### Mean nearest-neighbour distance and minimum direct gap across crystals that contain oxygen

For 11 crystals that contain oxygen we now have mean nearest-neighbour distance and minimum direct gap, calculated at the PBEsol level in VASP. They are all in the table.

| crystal | mean nearest-neighbour distance (Å) | minimum direct gap (eV) |
|---|---|---|
| Cu2Ag2TeO6 (C2/m) | 1.988 | 0.63 |
| NaLaPb2O6 (I-42m) | 2.235 | 0.15 |
| Yb2TiSnO6 (P4/mmm) | 2.069 | 2.47 |
| NaLaHf2O6 (Imm2) | 2.123 | 4.17 |
| RbKAu2O4 (Amm2) | 2.183 | 1.93 |
| SnO2 (P4_2/nmc) | 2.037 | 0.99 |
| SnO2 (P2_1/c) | 1.990 | 0.55 |
| Hf2SnPbO6 (P4/mmm) | 2.218 | 1.99 |
| SnCO4 (R-3m) | 1.506 | 1.70 |
| Sr2VInO6 (Fm-3m) | 2.079 | 1.74 |
| ZrSeO (P4/nmm) | 2.417 | 0.42 |

The mean nearest-neighbour distance runs from 1.506 Å for SnCO4 up to 2.417 Å for ZrSeO. We see no clear connection between minimum direct gap and mean nearest-neighbour distance for these crystals.